## Calculated density and volume per atom of crystals that contain lithium

For 11 crystals that contain lithium, this entry gives density and volume per atom as obtained from PBEsol calculations in VASP. Only the formula is needed for the mean atomic mass, which is therefore not a result of the calculations.

| crystal | structure | density (g/cm³) | mean atomic mass (u) | volume per atom (Å³) |
|---|---|---|---|---|
| Li6AsPO8 | P23 | 2.89 | 17.2 | 9.89 |
| Li4WO4 | I4/m | 4.92 | 30.6 | 10.33 |
| Li2Fe2AsP | P4mm | 4.74 | 38.6 | 13.50 |
| Li2InNi | F-43m | 5.42 | 46.8 | 14.34 |
| LiGa | Fd-3m | 4.37 | 38.3 | 14.55 |
| Li2CoCl4 | Cmmm | 2.79 | 30.7 | 18.27 |
| Li2ZnCl4 | spinel | 2.74 | 31.6 | 19.11 |
| LiHg3O2 | R-3m | 9.18 | 106.8 | 19.32 |
| Li4La4Si5Ge | Cm | 4.63 | 56.9 | 20.42 |
| Li2PrAl2 | P4/nmm | 3.39 | 41.8 | 20.47 |
| LiLaW2Se8 | I-4 | 6.00 | 95.4 | 26.40 |

Between Li2ZnCl4, at 2.74 g/cm³, and LiHg3O2, at 9.18 g/cm³, lie all other densities of the table. The density and the mean atomic mass mostly rise together in this table. Compared with Li2PrAl2, Li4WO4 has a higher density, 4.92 g/cm³ against 3.39 g/cm³. Even so, its mean atomic mass of 30.6 u is lower than that of Li2PrAl2, 41.8 u. Although the atoms of Li2PrAl2 are heavier, it is the less dense of the two because they take up more room: 20.47 Å³ per atom against 10.33 Å³ for Li4WO4. Density is the mean atomic mass divided by the volume per atom, so the larger volume outweighs the extra mass.